Computed electron mean free path at 300 K and density for a set of crystals that contain nitrogen

The table lists the electron mean free path at 300 K and density of 10 crystals that contain nitrogen, calculated with PBEsol in the unnamed plane-wave code. The mean atomic mass given for each crystal follows from its formula alone.

```
crystal            electron mean free path at 300 K (nm)  mean atomic mass (u)  density (g/cm³)
HfTaN2 (P6_3/mmc)                                   2.37                 96.86             14.8
VW2N3 (R32)                                         4.97                 76.77             13.4
Ta2NbCN2 (Amm2)                                     9.35                 82.47             12.0
NbWCN (P3m1)                                        9.87                 75.69             11.9
ZrTaN2 (P-6m2)                                      6.85                 75.05             11.3
TaVN2 (P-6m2)                                       9.46                 64.98             11.3
Nb2Mo3N5 (P-6m2)                                    2.91                 54.37              8.9
VMoN (Imma)                                         4.76                 53.63              8.1
Ti2N (I4_1/amd)                                     6.54                 36.58              4.9
Al2PN (R-3m)                                        5.57                 24.74              3.5
```

NbWCN has the longest electron mean free path at 300 K in the table, at 9.87 nm, while HfTaN2 has the shortest, at 2.37 nm. No clear trend links the mean atomic mass to the electron mean free path at 300 K among these crystals.